**Indium-doped crystals, substitution energy, distance to the site's neighbours and change in volume per atom**

This entry lists 8 indium-doped crystals together with their substitution energy, distance to the site's neighbours and change in volume per atom, which I obtained from PET-OMat-S calculations in UPET.

| crystal | crystal structure | defect | substitution energy (eV) | mean distance to neighbours (Å) | change in volume (%) |
|---|---|---|---|---|---|
| MoPb2 | P6_422 | In-doped, cell of 27 atoms | -0.7 | 3.278 | -0.81 |
| ZrAl2 | P6_3/mmc | In-doped, cell of 36 atoms | 0.9 | 2.737 | 0.99 |
| Al3Rh2Ru | P4/mmm | In-doped, cell of 24 atoms | 1.9 | 2.677 | 2.32 |
| Zn2SiGeAs4 | I-4 | In-doped, cell of 32 atoms | 0.3 | 2.610 | 2.12 |
| Si2Ge3Sn | P3m1 | In-doped, cell of 24 atoms | 0.2 | 2.605 | -0.37 |
| Sr2HfSnO6 | I4/m | In-doped, cell of 40 atoms | 1.8 | 2.152 | 0.82 |
| ZnO | zinc blende | In-doped, cell of 32 atoms | 0.8 | 2.117 | 2.64 |
| SiGe3O8 | P2/m | In-doped, cell of 48 atoms | 5.0 | 2.102 | 3.67 |

- The substitution energy ranges from -0.7 eV for In-doped MoPb2 to 5.0 eV for In-doped SiGe3O8.
- Crystals with a larger change in volume per atom mostly have a higher substitution energy as well, though not without exceptions.
- In-doped Zn2SiGeAs4 does not fit this: its change in volume per atom is larger than that of In-doped Sr2HfSnO6 (2.12 % against 0.82 %), yet its substitution energy is lower (0.3 eV against 1.8 eV).